Mean nearest-neighbour distance, maximum zone-centre phonon frequency without LO shift and density of crystals that contain bromine

For 17 crystals that contain bromine, we calculated mean nearest-neighbour distance, maximum zone-centre phonon frequency without LO shift and density with MACE-MPA-0 in MACE 0.3.16. The results are in the table. The mean atomic mass was not computed. It is taken from each formula.

```
crystal              structure  mean nearest-neighbour distance (Å)  max. phonon at Γ, no LO shift (cm⁻¹)  mean atomic mass (u)  density (g/cm³)
RbAgIBr                    R3m                                 3.14                                  98.6                 100.0              4.6
In2BrCl                 P4/mmm                                 3.41                                 104.8                  86.2              4.6
KAgIBr                     R3m                                 3.10                                 117.1                  88.4              4.4
RbHgBr3       cubic perovskite                                 3.07                                 131.8                 105.2              4.8
NaAgIBr                    R3m                                 2.98                                 134.2                  84.4              4.8
CsSnPbBr5                 Fmmm                                 2.99                                 163.9                 107.3              4.8
Na2YAgBr6                Fm-3m                                 3.03                                 184.9                  72.2              3.4
LiAgIBr                    R3m                                 2.86                                 189.1                  80.4              5.0
Ag3BrCl2                 P-6m2                                 2.84                                 201.6                  79.1              5.6
Cs2Sn2Br3Cl3             P-4m2                                 3.09                                 210.9                  84.9              3.7
CaCdAsBr                 P-6m2                                 2.79                                 213.8                  76.8              4.1
Cs2InCuBr6              I4/mmm                                 2.82                                 255.1                  92.4              4.3
ScAgPBr                    R3m                                 2.62                                 279.2                  65.9              4.4
VAlAs2Br2                I-4m2                                 2.52                                 294.1                  64.6              4.7
SrHgPBr                   Pmm2                                 2.78                                 319.6                  99.8              5.1
Li3Ag2BrCl4                R3m                                 2.48                                 397.1                  45.8              3.1
MgAgHBr2                  Pmmm                                 2.48                                1687.1                  58.6              4.7
```

Across the table, the maximum zone-centre phonon frequency without LO shift ranges from 98.6 cm⁻¹ for RbAgIBr to 1687.1 cm⁻¹ for MgAgHBr2. The mean nearest-neighbour distance and the maximum zone-centre phonon frequency without LO shift mostly run against each other: a larger mean nearest-neighbour distance usually means a lower maximum zone-centre phonon frequency without LO shift. Not all crystals follow this. Cs2Sn2Br3Cl3 has a larger mean nearest-neighbour distance than NaAgIBr, 3.09 Å against 2.98 Å. Its maximum zone-centre phonon frequency without LO shift, 210.9 cm⁻¹, is still higher than the 134.2 cm⁻¹ of NaAgIBr.